Calculated Poisson's ratio, density and mean nearest-neighbour distance for crystals that contain selenium

Values of Poisson's ratio, density and mean nearest-neighbour distance for 16 crystals that contain selenium are given below. They were computed with UPET using PET-OMat-S+D3(BJ). Mean atomic masses are obtained from the formulas and are independent of the calculations.

| crystal | Poisson's ratio | mean atomic mass (u) | density (g/cm³) | mean nearest-neighbour distance (Å) |
|---|---|---|---|---|
| ZrHf3Se3S5 (Cm) | 0.22 | 85.33 | 6.23 | 2.572 |
| Ga4Te2SeS (P3m1) | 0.26 | 80.64 | 5.06 | 2.498 |
| La2Se2S (P-6m2) | 0.40 | 93.56 | 4.58 | 2.887 |
| Bi4Sb4TeSe5S6 (Pm) | 0.28 | 101.89 | 6.38 | 2.792 |
| Mg3TeSeS (P3m1) | 0.37 | 51.92 | 3.22 | 2.550 |
| BiSbSe2S (Cm) | 0.28 | 104.15 | 6.50 | 2.770 |
| BiSb3Te4Se2 (R3m) | 0.26 | 124.26 | 6.77 | 2.997 |
| MgSe (rock salt) | 0.21 | 51.64 | 4.30 | 2.712 |
| Sb4TeSe5 (Cm) | 0.28 | 100.95 | 6.12 | 2.850 |
| Sn3Se5S (P3m1) | 0.27 | 87.01 | 5.76 | 2.706 |
| MoTeSe (R3m) | 0.22 | 100.84 | 7.72 | 2.595 |
| AlGaIn2Te2Se2 (Pm) | 0.27 | 92.44 | 5.18 | 2.585 |
| Al2TeSe (P-6m2) | 0.25 | 65.13 | 3.93 | 2.550 |
| Mg5ZnHg2Se4S4 (P1) | 0.36 | 64.51 | 4.39 | 2.455 |
| Sb2Te2Se (Cm) | 0.28 | 115.54 | 6.39 | 2.945 |
| Mg2Hg2SeS3 (Fmm2) | 0.38 | 78.12 | 5.22 | 2.485 |

Across the listed crystals, Poisson's ratio and density vary without a clear connection. For the 9 entries that contain sulfur, the mean Poisson's ratio is 0.31. It is 0.25 for all other entries. Poisson's ratio: maximum 0.40 for La2Se2S, minimum 0.21 for MgSe. Not all of these crystals are necessarily makeable. The calculations do not address this, and some crystals exist only on paper.